For 6 bismuth-doped crystals, the maximum gap near the Fermi level and substitution energy were calculated with rVV10 in VASP and are given in the table.

| crystal | crystal structure | defect | max. gap near the Fermi level (eV) | substitution energy (eV) |
|---|---|---|---|---|
| Mo2Te3Se | P3m1 | Bi-doped, cell of 36 atoms | 0.27 | 1.257 |
| Ge3SnSe3S | Pm | Bi-doped, cell of 32 atoms | 0.29 | 1.690 |
| WMo3Te4Se4 | P3m1 | Bi-doped, cell of 36 atoms | 0.35 | 1.246 |
| Ge4SnTe4S | R3m | Bi-doped, cell of 30 atoms | 0.45 | 0.986 |
| WMoTe4 | P-6m2 | Bi-doped, cell of 24 atoms | 0.54 | 1.468 |
| GeSnI2Br2 | P2/m | Bi-doped, cell of 24 atoms | 1.26 | 1.261 |

The substitution energy and the maximum gap near the Fermi level do not appear to be related in any clear way here. A maximum gap near the Fermi level of 1.26 eV is calculated for Bi-doped GeSnI2Br2, the largest value in the table. The smallest, 0.27 eV, belongs to Bi-doped Mo2Te3Se. All defects are taken as neutral. Their energies are given for atoms exchanged with the pure elements.